## Mean nearest-neighbour distance and density of states near the Fermi level of films that contain silicon

This table gives 15 films that contain silicon with their mean nearest-neighbour distance and density of states near the Fermi level, calculated in the unnamed plane-wave code with PBE.

| crystal | crystal structure | film | mean nearest-neighbour distance (Å) | DOS within 0.2 eV of the Fermi level (states/eV per atom) |
|---|---|---|---|---|
| Ba3Al2Si2(010) | Immm | 7.7 Å | 2.9241 | 0.72 |
| ZrWSi2Ge2(010) | Amm2 | 7.1 Å | 2.6091 | 0.69 |
| Ti2SiGe(110) | P2/m | 6.8 Å | 2.5903 | 0.81 |
| ZrHf2TiSi4(010) | – | 11 Å, Ti at the surface | 2.5614 | 0.62 |
| W2MoSi6(100) | Fmmm | 4.6 Å | 2.5488 | 0.57 |
| VSi2(0001) | P6_422 | 10.6 Å | 2.4838 | 0.91 |
| TiV4Si3(101) | I4/mcm | 6.3 Å | 2.4678 | 1.03 |
| Pd2SiGe(001) | P2_1 | 16.1 Å | 2.4544 | 0.35 |
| Zr2Ni5Pd5Si5Ge3(100) | – | 8 Å, Zr at the surface | 2.3938 | 0.31 |
| IrSi(100) | – | 8 Å, Si at the surface | 2.3888 | 0.64 |
| NiIrSi2(010) | – | 12 Å, Ir at the surface | 2.3275 | 0.35 |
| NiSi(001) | P2_13 | 6.8 Å | 2.3229 | 0.39 |
| Co2NiSi6(100) | Immm | 5.7 Å | 2.3068 | 0.50 |
| Si3GeSnC3(11-20) | P3m1 | 8.4 Å | 1.9532 | 0.22 |
| WSiC2(11-20) | P6_3mc | 7.8 Å | 1.9020 | 0.29 |

A higher density of states near the Fermi level generally goes with a larger mean nearest-neighbour distance here, though not in every case. Compare TiV4Si3(101) and ZrWSi2Ge2(010). TiV4Si3(101) has a higher density of states near the Fermi level (1.03 states/eV per atom vs 0.69 states/eV per atom), but its mean nearest-neighbour distance is smaller: 2.4678 Å vs 2.6091 Å. A further exception is Co2NiSi6(100) versus Zr2Ni5Pd5Si5Ge3(100). Despite the higher density of states near the Fermi level of Co2NiSi6(100), 0.50 states/eV per atom against 0.31 states/eV per atom, its mean nearest-neighbour distance is smaller, 2.3068 Å against 2.3938 Å. The 3 crystals that contain titanium have a mean density of states near the Fermi level of 0.82 states/eV per atom, the rest 0.49 states/eV per atom.